Table of transverse speed of sound and formation energy for crystals that contain magnesium

Each row gives transverse speed of sound and formation energy for one of 14 crystals that contain magnesium. The numbers were calculated with MACE-MPA-0, using MACE.

```
crystal                    transverse speed of sound (km/s)  formation energy (eV/atom)
Mg4SiGeO8 (C2/m)                                        4.6                     -2.6268
LuMgNO (P4/mmm)                                         4.2                     -2.3035
Mg4HfSiO8 (C2/m)                                        4.0                     -2.9496
Mg2GeO4 (P-3m1)                                         3.8                     -2.4295
La2MgSiO6 (R-3)                                         3.7                     -3.3001
MgGeO3 (Cm)                                             3.5                     -2.0946
MgCdSi4Sn2O12 (C2)                                      3.1                     -2.4402
SrMgO4 (P2_1/c)                                         3.1                     -1.9015
MgZnS2 (R3m)                                            2.8                     -1.1021
MgPbO3 (cubic perovskite)                               2.8                     -0.9491
MgBi2O6 (Pmn2_1)                                        2.7                     -1.3128
Mg2Sn (antifluorite)                                    2.5                     -0.1893
Mg3Zn3TeSe3S2 (Pm)                                      2.2                     -0.9401
MgPbSe2 (R-3m)                                          2.1                     -0.8713
```

The formation energy and the transverse speed of sound tend to move in opposite directions. LuMgNO breaks the pattern when set beside La2MgSiO6. Its formation energy is higher (-2.3035 eV/atom against -3.3001 eV/atom). Its transverse speed of sound, however, is higher (4.2 km/s against 3.7 km/s). The mean formation energy is -2.2308 eV/atom for the 10 crystals that contain oxygen. It is -0.7757 eV/atom for all other entries.